Scope: 14 crystals that contain magnesium. Quantities: minimum direct gaps. Method: PBEsol, run in ABINIT. Before these calculations, all structures had been relaxed with PBE. Mean atomic mass is derived from the formula, not from the calculations.

\begin{tabular}{lrrr}
\hline
crystal & structure & minimum direct gap (eV) & mean atomic mass (u) \\
\hline
BaMgTi2O6 & Pmm2 & 3.02 & 35 \\
MgSiAs2 & I-42d & 1.17 & 51 \\
MgSe & P6\_3mc & 2.40 & 52 \\
Mg2Zn2TeSe3 & Fmm2 & 1.42 & 68 \\
Mg2SnO4 & spinel & 1.82 & 33 \\
Mg2SiO4 & spinel & 4.65 & 20 \\
Mg3P2O8 & P2\_1/c & 5.09 & 20 \\
MgS & wurtzite & 3.22 & 28 \\
MgZn2O3 & P6\_3mc & 1.29 & 34 \\
MgS & P6\_3mc & 3.21 & 28 \\
MgCdGe2O6 & R3 & 2.35 & 38 \\
Mg2ZnSe2S & I-4m2 & 1.92 & 51 \\
MgTiO3 & R-3 & 3.54 & 24 \\
Mg2SeS & P3m1 & 2.62 & 40 \\
\hline
\end{tabular}

The extremes of minimum direct gap are 5.09 eV for Mg3P2O8 and 1.17 eV for MgSiAs2. As a rule, the mean atomic mass is lower for the crystals whose minimum direct gap is larger. One exception is MgSe against MgZn2O3: MgSe has the larger minimum direct gap (2.40 eV against 1.29 eV), yet its mean atomic mass is higher (52 u against 34 u). Another deviation occurs between Mg2SeS and Mg2SnO4. The minimum direct gap is larger for Mg2SeS (2.62 eV) than for Mg2SnO4 (1.82 eV), whereas the mean atomic mass is higher for Mg2SeS (40 u) than for Mg2SnO4 (33 u). Mean minimum direct gap: 1.54 eV for the 3 crystals that contain zinc, 3.01 eV for the rest.